Calculations with r2SCAN in GPAW provided the maximum gap near the Fermi level and maximum atomic spin moment of the 7 point defects in crystals that contain germanium collected in the following table. The calculations rest on crystal structures obtained beforehand by relaxation with PBE.

```
crystal    crystal structure                                      defect  max. gap near the Fermi level (eV)  max. spin moment of an atom (μB)
KNaGeF6                F-43m                                     16.7% O                                 3.1                             0.549
SiGe5N8                   Pm  Ge vacancy (site 1 of 5), cell of 27 atoms                                 1.3                             0.398
Si3Ge3N8                  Pm                                     6.25% C                                 1.8                             0.248
Si5GeN8                  I-4                   O-doped, cell of 28 atoms                                 1.6                             0.244
Zn2GeSnN4                 Pc                                     12.5% C                                 0.6                             0.191
Ge3N4                  I-43d                  Sb-doped, cell of 28 atoms                                 1.0                             0.142
Si2GeO6                   C2                  Bi-doped, cell of 36 atoms                                 3.3                             0.135
```

In the present set, the maximum gap near the Fermi level offers no clear indication of the maximum atomic spin moment. The values of the maximum atomic spin moment span the interval between 0.135 μB, found for Bi-doped Si2GeO6, and 0.549 μB, found for KNaGeF6 with 16.7% O.